Computed Drude plasma energy and volume per atom of crystals that contain molybdenum

Below are the Drude plasma energy and volume per atom of 9 crystals that contain molybdenum, all calculated with PBEsol using VASP 6.6.1.

```
crystal         Drude plasma energy (eV)  volume per atom (Å³)
Ru3Mo (P-6m2)                       7.05                13.830
RuMo (P-3m1)                        6.63                14.416
HfTaMo4 (Cmmm)                      6.59                16.384
AgMo (Pmma)                         5.34                15.792
Mo2AsP (P-6m2)                      5.29                14.962
Ni2RhMo (P3m1)                      5.03                12.617
ZrMoN (P3m1)                        4.47                13.802
ZrNbMoC2 (R3m)                      3.86                12.959
Cu4Mo (I4/m)                        3.14                12.268
```

The largest volume per atom in the table belongs to HfTaMo4 (16.384 Å³), the smallest to Cu4Mo (12.268 Å³). Crystals with a higher Drude plasma energy mostly have a larger volume per atom as well. Against this trend, Ru3Mo has a volume per atom of 13.830 Å³, which is smaller than the 15.792 Å³ of AgMo, although its Drude plasma energy of 7.05 eV is higher than the 5.34 eV of AgMo.